On the density of states near the Fermi level and distance to the site's neighbours of hafnium-doped crystals

We calculated the density of states near the Fermi level and distance to the site's neighbours of 10 hafnium-doped crystals with r2SCAN+rVV10, running the unnamed code, and the values are set out in the table below.

```
crystal    crystal structure                      defect  DOS within 0.4 eV of the Fermi level (states/eV per atom)  mean distance to neighbours (Å)
La2Zn17                 R-3m  Hf-doped, cell of 38 atoms                                                       0.23                           3.2173
Ti3Au                  Pm-3n  Hf-doped, cell of 32 atoms                                                       0.98                           2.9833
Ti2Pd                 I4/mmm  Hf-doped, cell of 27 atoms                                                       0.68                           2.9642
TiNb2Mo3              P4/mmm  Hf-doped, cell of 24 atoms                                                       1.07                           2.8049
AlNi               CsCl type  Hf-doped, cell of 32 atoms                                                       0.52                           2.6788
TiSe               NiAs type  Hf-doped, cell of 36 atoms                                                       0.62                           2.6447
NiSi2               fluorite  Hf-doped, cell of 24 atoms                                                       0.36                           2.6018
Co                       fcc  Hf-doped, cell of 27 atoms                                                       0.76                           2.5745
Ti3VAl2C2               P3m1  Hf-doped, cell of 32 atoms                                                       0.41                           2.2006
Ti3AlC2             P6_3/mmc  Hf-doped, cell of 48 atoms                                                       0.29                           2.1697
```

Between the distance to the site's neighbours and the density of states near the Fermi level, no clear relation could be made out for these crystals. Of all the crystals listed, Hf-doped La2Zn17 had the largest distance to the site's neighbours and Hf-doped Ti3AlC2 the smallest.